**Values of lattice parameter b, density and mean nearest-neighbour distance calculated for crystals of space group P2/m that contain sulfur**

We calculated the lattice parameter b, density and mean nearest-neighbour distance of 9 crystals of space group P2/m that contain sulfur with LDA in CP2K and list the results below. The mean atomic mass requires no calculation, since the formula alone fixes it.

| crystal | mean atomic mass (u) | b (Å) | density (g/cm³) | mean nearest-neighbour distance (Å) |
|---|---|---|---|---|
| BiSbTeS2 | 104.49 | 4.06 | 6.61 | 2.78 |
| TiSnS4 | 49.14 | 3.49 | 4.18 | 2.44 |
| Sn3SeS2 | 83.20 | 4.08 | 5.76 | 2.87 |
| Cd3SeS2 | 80.05 | 3.85 | 6.55 | 2.70 |
| GeSnS4 | 53.26 | 3.51 | 4.43 | 2.44 |
| Sb4Te4SeS | 110.85 | 4.16 | 6.35 | 2.94 |
| As4Te4SeS | 92.11 | 3.90 | 6.11 | 2.75 |
| ZrSnSe2S2 | 72.00 | 3.67 | 5.20 | 2.59 |
| Bi4Te4SeS | 145.74 | 4.25 | 7.88 | 3.01 |

Ordered by mean nearest-neighbour distance, the crystals fall roughly into the same order of lattice parameter b. Replacing one element by its heavier group neighbours raises the mean nearest-neighbour distance at every step: As4Te4SeS 2.75 Å, Sb4Te4SeS 2.94 Å, Bi4Te4SeS 3.01 Å. The calculations leave open whether each of these crystals can be made, and several exist only as theoretical structures.